**On the formation energy and density of crystals that contain tungsten**

The 13 crystals that contain tungsten in the following table are characterised by their formation energy and density, each value being the result of a calculation with PBE+D3(BJ) in VASP.

```
crystal	structure	formation energy (eV/atom)	density (g/cm³)
WS3	ReO3 type	-0.0668	4.626
Ti2NbWS8	P-6m2	-1.1477	4.801
WSe3	ReO3 type	0.3038	5.920
TaWSn2S8	P3m1	-0.5706	5.965
VWS4	R3m	-0.9709	5.990
WMo2SeS5	P3m1	-0.9276	6.439
NbWSeS3	Pm	-0.9605	6.699
NbW3S8	P-6m2	-0.9912	7.058
NbWSe2S2	P3m1	-0.8643	7.181
WMoSe3S	Cm	-0.7047	7.893
W2TeS3	Imm2	-0.6979	8.462
W4Se3S5	P3m1	-0.7895	8.570
W2Te3Se	Pm	-0.1580	9.687
```

The densities range from 4.626 g/cm³ for WS3 up to 9.687 g/cm³ for W2Te3Se. If one sets the density against the formation energy, no consistent pattern emerges for these crystals. Among the 7 crystals that contain selenium, the density is 7.484 g/cm³ on average, while the remaining crystals give a mean of 6.150 g/cm³.